Computed effective electron mass, band gap and mean nearest-neighbour distance for crystals that contain sulfur

The values below are calculated with LDA in VASP 6.6.1 and cover the effective electron mass, band gap and mean nearest-neighbour distance of 10 crystals that contain sulfur.

| crystal | structure | electron mass (mₑ) | band gap (eV) | mean nearest-neighbour distance (Å) |
|---|---|---|---|---|
| Zn5Cd2HgS8 | Pm | 0.1 | 1.140 | 2.3320 |
| Al4Cd2Se7S | R3m | 0.1 | 1.477 | 2.5118 |
| Sr2ZrSnS2O4 | I4/m | 0.4 | 2.767 | 2.3026 |
| K2PtS2 | Immm | 0.6 | 1.114 | 2.6735 |
| CdZnS2 | P-4m2 | 0.1 | 1.361 | 2.3576 |
| MgPbS2 | R3m | 0.5 | 1.048 | 2.5131 |
| MgZn3PbS5 | R3m | 0.9 | 0.677 | 2.3648 |
| MgGeS3 | R-3 | 0.5 | 0.763 | 2.3981 |
| Cs2ZnS2 | Ibam | 0.3 | 2.695 | 2.7679 |
| Mo2Se3S | P3m1 | 0.5 | 0.637 | 2.4676 |

The effective electron mass mostly decreases as the band gap increases: a larger band gap usually comes with a smaller effective electron mass. Compared with Zn5Cd2HgS8, Sr2ZrSnS2O4 has a larger band gap (2.767 eV against 1.140 eV) but a larger effective electron mass (0.4 mₑ against 0.1 mₑ), contrary to the trend.